Below you'll find substitution energy, change in volume per atom and distance to the site's neighbours for 15 point defects in crystals that contain hafnium. These are calculated values (r2SCAN+rVV10, run in the unnamed code).

| crystal | crystal structure | defect | substitution energy (eV) | change in volume (%) | mean distance to neighbours (Å) |
|---|---|---|---|---|---|
| HfTi2N3 | P2/m | S-doped, cell of 24 atoms | 2.892 | 4.60 | 2.371 |
| HfNbS4 | P-3m1 | Sb-doped, cell of 24 atoms | 2.654 | 3.82 | 2.606 |
| ZrHf2Ta3N6 | P3m1 | P-doped, cell of 48 atoms | 3.896 | 2.17 | 2.367 |
| Ba2HfPbO6 | P4/mmm | F-doped, cell of 40 atoms | -0.851 | 1.94 | 2.262 |
| Hf4Co7Ge6 | Im-3m | Ir-doped, cell of 34 atoms | -1.073 | 0.95 | 2.531 |
| Hf3N4 | I-43d | Ir-doped, cell of 28 atoms | 7.544 | 0.86 | 2.307 |
| HfO2 | P4_2/nmc | Te-doped, cell of 48 atoms | 9.355 | 0.77 | 2.151 |
| HfSiC2 | P3m1 | Ga-doped, cell of 72 atoms | 1.844 | 0.40 | 2.110 |
| BaHfN2 | P4/nmm | In-doped, cell of 32 atoms | 5.992 | 0.32 | 2.258 |
| Hf3ZnN | Cmcm | O-doped, cell of 30 atoms | -1.321 | -0.15 | 2.265 |
| Ba3HfTi2O9 | Pmm2 | Pb-doped, cell of 30 atoms | 4.496 | -0.34 | 2.906 |
| Hf2PtS6 | P-3m1 | As-doped, cell of 36 atoms | 3.066 | -1.10 | 2.640 |
| ZrHf2Se4S2 | Cm | As-doped, cell of 27 atoms | 2.707 | -1.30 | 2.655 |
| HfS2 | CdI2 type | Mn-doped, cell of 27 atoms | 3.557 | -1.48 | 2.399 |
| HfTaSeS3 | P3m1 | Nb-doped, cell of 24 atoms | 2.030 | -2.00 | 2.484 |

Comparing the substitution energy with the distance to the site's neighbours across the table, there is no clear pattern. These are neutral defects, with energies given for atom exchange with the pure elements.